Volume per atom and density of crystals of two elements

Listed below are 11 crystals of two elements together with their volume per atom and density. All values were obtained from WC calculations performed in SIESTA 5.4.2.

| crystal | structure | volume per atom (Å³) | density (g/cm³) |
|---|---|---|---|
| Ge5Pb | C2/m | 26.10 | 6.047 |
| AlCu | P4/mmm | 13.64 | 5.510 |
| PdSi | Pnma | 14.72 | 7.589 |
| TaAs | zinc blende | 23.59 | 9.005 |
| CoGe2 | I4/mmm | 14.07 | 8.032 |
| BP | NiAs type | 10.29 | 3.372 |
| ZnSe | rock salt | 18.87 | 6.352 |
| WS3 | P6/mmm | 27.22 | 4.270 |
| Ga2Pt | antifluorite | 17.66 | 10.485 |
| MgTe | P6_3mc | 34.00 | 3.709 |
| BaC2 | C2/c | 22.56 | 3.958 |

No systematic connection between the density and the volume per atom is apparent in these data. Density equals the mean atomic mass divided by the volume per atom. With the mass in u and the volume in Å³, multiplying by 1.6605 gives the density in g/cm³.